## Lattice parameter c, band gap and volume per atom of crystals of space group C222 that contain carbon

This entry lists 6 crystals of space group C222 that contain carbon together with their lattice parameter c, band gap and volume per atom, which I obtained from PBEsol calculations in GPAW.

```
crystal   c (Å)  band gap (eV)  volume per atom (Å³)
SiC2O6   5.0065          6.494                  9.89
Si2CO6   5.2723          5.816                 11.73
Sn2Se6C  7.2120          0.000                 32.83
Si3GeC2  4.7804          0.000                 13.33
Ti2CO6   5.7401          3.187                 15.09
GeC2O6   5.1586          4.046                 10.53
```

Crystals with a larger band gap mostly have a smaller volume per atom, though not without exceptions. Compare Si2CO6 with GeC2O6: the first has the larger band gap (5.816 eV against 4.046 eV) and still the larger volume per atom (11.73 Å³ against 10.53 Å³).

As a rule, band gaps from PBEsol fall short of the measured ones.